## Crystals of space group Pmm2: mean nearest-neighbour distance, density and effective hole mass

For 13 crystals of space group Pmm2 I ran r2SCAN+D3(BJ) calculations in VASP 6.6.1. The table shows the resulting mean nearest-neighbour distance, density and effective hole mass.

| crystal | mean nearest-neighbour distance (Å) | density (g/cm³) | hole mass (mₑ) |
|---|---|---|---|
| MgSn3O4 | 2.09 | 5.4 | 0.59 |
| WMo3Se2S6 | 2.42 | 6.1 | 0.77 |
| Si3SnC4 | 1.91 | 4.5 | 0.61 |
| GaB7P8 | 1.88 | 2.4 | 0.33 |
| WMo3S8 | 2.40 | 5.6 | 0.71 |
| ZnSn7O8 | 2.16 | 6.2 | 2.32 |
| Al4B4PN7 | 1.60 | 2.4 | 1.10 |
| ZnSn3O4 | 2.10 | 5.9 | 0.53 |
| AlB7As8 | 1.96 | 3.8 | 0.38 |
| TaReMo2S8 | 2.40 | 6.3 | 0.73 |
| AlB7P8 | 1.87 | 2.2 | 0.44 |
| Al4B4AsN7 | 1.61 | 2.7 | 0.38 |
| AlGa2BN4 | 1.69 | 4.0 | 1.48 |

I get the largest mean nearest-neighbour distance for WMo3Se2S6, 2.42 Å, and the smallest mean nearest-neighbour distance for Al4B4PN7, 1.60 Å. The density and the mean nearest-neighbour distance follow each other fairly well: a higher density mostly means a larger mean nearest-neighbour distance, with some exceptions. It doesn't hold for every pair. For Al4B4AsN7 I get a density of 2.7 g/cm³ and a mean nearest-neighbour distance of 1.61 Å, for AlB7P8 a density of 2.2 g/cm³ and a mean nearest-neighbour distance of 1.87 Å, so Al4B4AsN7 has the higher density but its mean nearest-neighbour distance is smaller. Another exception is AlGa2BN4: its density is higher than that of GaB7P8 (4.0 g/cm³ against 2.4 g/cm³), yet its mean nearest-neighbour distance is smaller (1.69 Å against 1.88 Å).